### Crystals of three elements: calculated elastic constant C44 and elastic constant C11

We report the elastic constant C44 and elastic constant C11 of 8 crystals of three elements, calculated at the PBEsol level with Quantum ESPRESSO 7.5.

| crystal | C44 (GPa) | C11 (GPa) |
|---|---|---|
| CuRh2Sn (Heusler) | 113 | 255.87 |
| Li3BiO4 (I-42m) | 45 | 71.58 |
| Li2MgTl (Heusler) | 39 | 39.59 |
| BaSb2O6 (P-31m) | 35 | 201.03 |
| BaNaF3 (cubic perovskite) | 20 | 147.08 |
| Mg2AgSb (Heusler) | 20 | 91.57 |
| K2MgH4 (I4/mmm) | 15 | 52.99 |
| InAgO (P4/mmm) | 3 | 95.99 |

No clear relationship between the elastic constant C44 and the elastic constant C11 emerges from this table. The elastic constant C44 is highest for CuRh2Sn, at 113 GPa, and lowest for InAgO, at 3 GPa.